The table below lists the formation energy, density and volume per atom of 20 crystals of space group Pm-3m, which we calculate with r2SCAN in the unnamed plane-wave code.

| crystal | formation energy (eV/atom) | density (g/cm³) | volume per atom (Å³) |
|---|---|---|---|
| InNi3N | −0.137 | 8.96 | 11.30 |
| Zr4C3N | −1.332 | 6.72 | 12.81 |
| Hf4C3N | −1.388 | 12.93 | 12.26 |
| Sr3InO | −1.462 | 4.64 | 28.16 |
| Ti4C3N | −1.307 | 5.04 | 9.95 |
| Al4Sb3As | 0.015 | 5.11 | 22.25 |
| Er3InN | −1.215 | 9.65 | 21.70 |
| Hf3VN4 | −1.765 | 11.91 | 11.20 |
| Lu4Se3S | −1.836 | 9.42 | 21.35 |
| SnPb3Te4 | −0.441 | 7.58 | 34.27 |
| Lu4SeS3 | −1.998 | 9.09 | 19.97 |
| Y3InN | −1.200 | 5.90 | 22.26 |
| Ti3CrN4 | −1.660 | 5.59 | 9.34 |
| TiCr3N4 | −1.081 | 5.89 | 9.16 |
| HfV3N4 | −1.266 | 8.44 | 9.52 |
| Sn3PbTe4 | −0.317 | 6.76 | 32.97 |
| Al4SbAs3 | −0.131 | 4.80 | 19.64 |
| Sc3InN | −1.293 | 4.95 | 17.68 |
| Ba3InO | −1.400 | 5.41 | 33.35 |
| Ca3InO | −1.573 | 3.62 | 23.01 |

The density ranges from 3.62 g/cm³ for Ca3InO to 12.93 g/cm³ for Hf4C3N. Across the table, density and volume per atom vary without a clear pattern between them. The density follows from two numbers: the mean atomic mass and the volume per atom. Dividing the first, in u, by the second, in Å³, and multiplying by 1.6605 yields g/cm³. On average, the density comes to 11.09 g/cm³ for the 3 crystals that contain hafnium and to 6.42 g/cm³ for the rest. Ti4C3N and Al4Sb3As show that a similar density (5.04 g/cm³ and 5.11 g/cm³) can go with clearly different volumes per atom (9.95 Å³ and 22.25 Å³). We see a steady rise of the density in the series Ca3InO 3.62 g/cm³, Sr3InO 4.64 g/cm³, Ba3InO 5.41 g/cm³, in which one element moves down its group.